**Calculated mean nearest-neighbour distance, band gap and surface energy of films that contain aluminium**

Calculated values of mean nearest-neighbour distance, band gap and surface energy are tabulated for 10 films that contain aluminium. The method is r2SCAN and the program GPAW.

\begin{tabular}{lrrrrr}
\hline
crystal & crystal structure & film & mean nearest-neighbour distance (Å) & band gap (eV) & surface energy (J/m²) \\
\hline
Al2PN(11-20) & P3m1 & 6.9 Å & 1.9584 & 2.0 & 0.4 \\
GaAlAs2(11-20) & P3m1 & 4.0 Å & 2.3929 & 2.2 & 0.6 \\
Al5Ni(001) & P2/m & 6.5 Å & 2.6503 & 0.0 & 0.9 \\
AlGa2As3(11-20) & P3m1 & 6.0 Å & 2.4429 & 0.6 & 0.8 \\
LuAl3(0001) & P6\_3/mmc & 4.6 Å & 2.7225 & 0.0 & 1.3 \\
AlP(10-10) & wurtzite & 16.7 Å & 2.3398 & 2.2 & 0.9 \\
Al2Au(111) & antifluorite & 13.9 Å & 2.5817 & 0.0 & 1.2 \\
Ti2AlCu(110) & Pmmm & 4.6 Å & 2.5781 & 0.0 & 1.8 \\
AlGeP(11-20) & P3m1 & 7.8 Å & 2.3545 & 0.7 & 1.1 \\
Al2BAsP2(100) & Imm2 & 3.7 Å & 2.0591 & 2.2 & 0.8 \\
\hline
\end{tabular}

At 2.7225 Å, the mean nearest-neighbour distance of LuAl3(0001) is the largest in the table. That of Al2PN(11-20), 1.9584 Å, is the smallest. The mean nearest-neighbour distance tends to fall as the band gap rises. GaAlAs2(11-20) and Al2PN(11-20) go against this: GaAlAs2(11-20) has the larger band gap (2.2 eV against 2.0 eV), yet its mean nearest-neighbour distance is larger (2.3929 Å against 1.9584 Å).